Volume per atom and band gap on the k-point mesh of crystals that contain rubidium: calculated values

The table lists the volume per atom and band gap on the k-point mesh of 10 crystals that contain rubidium, calculated with PBE+U in VASP 6.6.1. Zero stands for any gap under 0.1 eV. Unlike the other columns, the mean atomic mass is fixed by the formula alone.

| crystal | volume per atom (Å³) | mean atomic mass (u) | gap on the k-point mesh (eV) |
|---|---|---|---|
| Rb3Ni2O4 (Cc) | 17.29 | 48.6 | 1.3 |
| RbBaNiO3 (Cmce) | 18.37 | 54.9 | 1.9 |
| RbCrSiO4 (Cc) | 16.45 | 32.8 | 1.9 |
| Rb2CrO3 (Cmce) | 20.08 | 45.2 | 2.0 |
| Rb2LiV3F12 (R-3m) | 16.10 | 31.0 | 2.1 |
| Rb3FeSn2O7 (C2/c) | 21.89 | 50.9 | 2.1 |
| RbCrFeF6 (Imma) | 16.23 | 34.1 | 2.2 |
| Rb2MnC2O6 (Fdd2) | 17.68 | 31.4 | 3.5 |
| RbMgFeF6 (Imma) | 15.77 | 31.1 | 3.8 |
| Rb3FeF6 (Fm-3m) | 19.74 | 42.6 | 4.1 |

The volume per atom is largest for Rb3FeSn2O7, at 21.89 Å³, and smallest for RbMgFeF6, at 15.77 Å³. The volume per atom and the mean atomic mass tend to rise together. Where the volume per atom is larger, the mean atomic mass is mostly higher. Compare Rb2CrO3 and RbBaNiO3. The volume per atom is 20.08 Å³ for Rb2CrO3 and 18.37 Å³ for RbBaNiO3, and the mean atomic mass is 45.2 u for Rb2CrO3 and 54.9 u for RbBaNiO3. The crystal with the larger volume per atom thus has the lower mean atomic mass, against the tendency. Rb2MnC2O6 also runs against the tendency. Its volume per atom is larger than that of RbCrFeF6 (17.68 Å³ against 16.23 Å³), yet its mean atomic mass is lower than that of RbCrFeF6 (31.4 u against 34.1 u).